I ran revPBE calculations in the unnamed plane-wave code for 8 elemental crystals, and the table below gives the volume per atom and density that came out of them.

| crystal | structure | volume per atom (Å³) | density (g/cm³) |
|---|---|---|---|
| Ga | fcc | 19.50 | 5.937 |
| Be | Pm-3m | 10.49 | 1.427 |
| Cr | fcc | 12.09 | 7.143 |
| Sc | diamond | 39.05 | 1.912 |
| W | diamond | 25.12 | 12.152 |
| Mo | hcp | 16.28 | 9.784 |
| Hf | P6_3/mmc | 23.13 | 12.814 |
| Cs | P6/mmm | 140.29 | 1.573 |

The largest volume per atom belongs to Cs and the smallest volume per atom belongs to Be, with values of 140.29 Å³ and 10.49 Å³. The volume per atom and the density do not seem to be connected in any obvious way here. Density here is just the mean atomic mass over the volume per atom. In units of u and Å³, the quotient times 1.6605 gives g/cm³.